## The basal-plane Drude plasma energy and c-axis thermal expansion coefficient at 300 K of crystals of space group P-6m2

Listed below are 8 crystals of space group P-6m2 together with their basal-plane Drude plasma energy and c-axis thermal expansion coefficient at 300 K, as calculated with PBEsol using VASP.

\begin{tabular}{lrr}
\hline
crystal & basal-plane Drude plasma energy (eV) & c-axis thermal expansion coefficient at 300 K (×10⁻⁶/K) \\
\hline
TiMoN2 & 2.47 & 3.74 \\
TaVN2 & 2.84 & 3.78 \\
NbVN2 & 3.05 & 3.74 \\
Ta2MoN3 & 4.34 & 6.71 \\
Al3Ni & 6.46 & 10.22 \\
NiIrRu2 & 6.60 & 8.08 \\
NiCu3 & 6.76 & 14.26 \\
Al2CuAg & 7.04 & 9.67 \\
\hline
\end{tabular}

For most pairs of crystals, the one with the higher basal-plane Drude plasma energy also has the larger c-axis thermal expansion coefficient at 300 K. One counterexample is NbVN2, whose basal-plane Drude plasma energy of 3.05 eV is higher than that of TaVN2 (2.84 eV). Its c-axis thermal expansion coefficient at 300 K of 3.74 ×10⁻⁶/K is nevertheless smaller than the 3.78 ×10⁻⁶/K found for TaVN2. Of all entries, Al2CuAg shows the highest basal-plane Drude plasma energy and TiMoN2 the lowest, with values of 7.04 eV and 2.47 eV. A mean basal-plane Drude plasma energy of 3.17 eV is found for the 4 crystals that contain nitrogen, compared with 6.71 eV for the rest.